# Calculated density, mean nearest-neighbour distance and formation energy for crystals of space group P6_3/mmc

The table lists the density, mean nearest-neighbour distance and formation energy of 11 crystals of space group P6_3/mmc, calculated with AM05 in VASP. The mean atomic mass is not a calculated result but follows from the formula.

| crystal | mean atomic mass (u) | density (g/cm³) | mean nearest-neighbour distance (Å) | formation energy (eV/atom) |
|---|---|---|---|---|
| Ta3RuC2 | 111.32 | 14.581 | 2.26 | -0.49 |
| Ta3CrC2 | 103.14 | 13.767 | 2.27 | -0.31 |
| Li2GeC | 24.63 | 3.222 | 2.28 | 0.79 |
| CrSi | 40.04 | 4.033 | 2.29 | 0.52 |
| HfTa3C2 | 124.23 | 14.710 | 2.33 | -0.49 |
| Nb2GaC | 66.89 | 7.793 | 2.33 | -0.58 |
| Pt2Si | 139.41 | 16.040 | 2.50 | -0.51 |
| Ti2Zn | 53.70 | 5.729 | 2.62 | -0.10 |
| Ti2Sn | 71.48 | 6.705 | 2.73 | -0.40 |
| Ti2In | 70.18 | 6.515 | 2.74 | -0.16 |
| TiAl3 | 32.20 | 3.456 | 2.76 | -0.33 |

The highest density belongs to Pt2Si and the lowest density to Li2GeC. On the whole, the density rises with the mean atomic mass. Ti2Sn and Nb2GaC run against this: Ti2Sn has the higher mean atomic mass (71.48 u against 66.89 u), yet its density is lower, 6.705 g/cm³ against 7.793 g/cm³. Density equals mean atomic mass over volume per atom. Ti2Sn has the heavier atoms, but at 17.70 Å³ per atom, against 14.25 Å³ for Nb2GaC, they are spread out enough to make it the less dense. Of the entries, 3 contain tantalum. Their mean density is 14.353 g/cm³, compared with 6.687 g/cm³ for the others.